I calculated the volume per atom and formation energy of 15 crystals that contain thulium with PBE, using VASP, and put the results in the table below. The mean atomic mass isn't a calculated result. It follows directly from the formula.

```
crystal	structure	mean atomic mass (u)	volume per atom (Å³)	formation energy (eV/atom)
Tm6Hf3V4Pt	P6_3/mmc	139	22.62	0.025
TmZn2CoAs3	Pnma	83	18.44	-0.379
Tm12Fe2Pb3	I4/mmm	162	26.77	-0.229
Tm5Cd11Ni6	Cmmm	111	20.00	-0.267
TmGa4Fe	Cmcm	84	17.11	-0.360
TmNiGe	Pnma	100	17.20	-0.813
TmFeB4	Pbam	45	9.21	-0.651
Tm2Mn21B6	Fm-3m	54	10.77	-0.128
TmCo2C	P6_222	75	12.35	-0.277
Tm7InCo4Ge12	P4/m	100	18.44	-0.658
Tm2Ga9Co3	Cmcm	82	15.65	-0.469
TmMn9Ag2	P6_3/mmc	73	14.24	0.215
Tm5Ni2Bi	I4/mcm	146	24.04	-0.474
Tm5In11Ni6	Cmmm	112	20.41	-0.382
Tm3Al10Co	Pmmm	60	19.31	-0.345
```

The volume per atom and the mean atomic mass follow each other fairly well: a larger volume per atom mostly means a higher mean atomic mass, with some exceptions. It doesn't hold for every pair. For Tm3Al10Co I get a volume per atom of 19.31 Å³ and a mean atomic mass of 60 u, for TmGa4Fe a volume per atom of 17.11 Å³ and a mean atomic mass of 84 u, so Tm3Al10Co has the larger volume per atom but its mean atomic mass is lower. The volume per atom ranges from 9.21 Å³ for TmFeB4 up to 26.77 Å³ for Tm12Fe2Pb3.